Crystals that contain tin: calculated mean nearest-neighbour distance and effective electron mass

This table covers 9 crystals that contain tin. The columns give mean nearest-neighbour distance and effective electron mass, calculated with PBEsol+U using SIESTA.

```
crystal,mean nearest-neighbour distance (Å),electron mass (mₑ)
Ca2TiSnO6 (R3),2.06,0.8
NiSnBi2O6 (R3),2.12,0.8
TiSnPb2O6 (P4mm),2.10,0.4
CaSnO3 (R-3),2.12,0.4
TiSnPb2O6 (R3m),2.09,0.4
Ti2SnPb3O9 (Cmmm),2.12,0.3
Ba2TiSnO6 (Amm2),2.17,0.3
Ba2TiSnO6 (P4/mmm),2.18,0.3
SnSiO4 (Cmmm),1.84,0.2
```

Knowing the effective electron mass of a crystal here says little about its mean nearest-neighbour distance. The mean nearest-neighbour distance ranges from 1.84 Å for SnSiO4 to 2.18 Å for Ba2TiSnO6 (P4/mmm).

The calculations say nothing about whether each crystal can be made. Some are only known on paper.